For 15 crystals with the Heusler structure, the lattice parameter a, density and formation energy were calculated with PET-MAD-S 1.6 using UPET. The results are collected in the following table. The mean atomic mass requires no calculation of the crystal, as it is fixed by the chemical formula.

| crystal | a (Å) | density (g/cm³) | formation energy (eV/atom) | mean atomic mass (u) |
|---|---|---|---|---|
| LiIr2Sn | 6.158 | 14.5 | −0.25 | 128 |
| Li2CdSb | 6.765 | 5.3 | −0.44 | 62 |
| MgAlAg2 | 6.467 | 6.6 | −0.16 | 67 |
| NbAlRu2 | 6.158 | 9.2 | −0.76 | 81 |
| ScCdAg2 | 6.723 | 8.2 | −0.25 | 93 |
| LiCuPd2 | 5.946 | 9.0 | −0.30 | 71 |
| Ca2AuBi | 7.600 | 7.4 | −0.92 | 122 |
| Al2PtIr | 6.073 | 13.1 | −0.98 | 110 |
| CuPt2Pb | 6.419 | 16.6 | −0.02 | 165 |
| LiIn2Ru | 6.466 | 8.3 | −0.22 | 84 |
| Li2MgCd | 6.628 | 3.4 | −0.17 | 38 |
| TiTaMo2 | 6.408 | 10.6 | −0.15 | 105 |
| LiPt2Sn | 6.299 | 13.7 | −0.61 | 129 |
| ScInAu2 | 6.757 | 11.9 | −0.68 | 138 |
| LiCdAg2 | 6.539 | 8.0 | −0.16 | 84 |

No crystal in the table exceeds the formation energy of CuPt2Pb, which is −0.02 eV/atom, and none falls below that of Al2PtIr, which is −0.98 eV/atom. For the crystals listed, the mean atomic mass gives no reliable indication of the formation energy. For the 3 crystals that contain aluminium, the formation energy averages −0.63 eV/atom. The corresponding figure for the other crystals is −0.35 eV/atom.